### Formation energy and Poisson's ratio for a set of crystals of four elements

The following table summarises the formation energy and Poisson's ratio obtained so far for 10 crystals of four elements. Every value comes from a calculation with MACE-MPA-0, run in MACE.

| crystal | structure | formation energy (eV/atom) | Poisson's ratio |
|---|---|---|---|
| Cs6CuAgO2 | P-6m2 | -0.565 | 0.331 |
| La2Te2BrCl | P2_1/c | -1.974 | 0.299 |
| ScTaGe2O6 | Amm2 | -2.414 | 0.352 |
| CsLuCdS3 | Cmcm | -1.414 | 0.236 |
| Mg2ZrHfO6 | R3 | -3.268 | 0.283 |
| Zr6FeTeS | P-6 | -0.638 | 0.319 |
| Zr4Te3SO4 | R3 | -2.165 | 0.377 |
| Zn2CdHg3Te6 | Cm | -0.331 | 0.321 |
| ScIn2Cu3O6 | C2/m | -1.666 | 0.365 |
| ZrHfCo4Si4 | C2/m | -0.786 | 0.273 |

Of all the entries, Zr4Te3SO4 shows the highest Poisson's ratio, namely 0.377, and CsLuCdS3 the lowest, namely 0.236. The formation energy and the Poisson's ratio do not appear to be connected in any clear way for these crystals.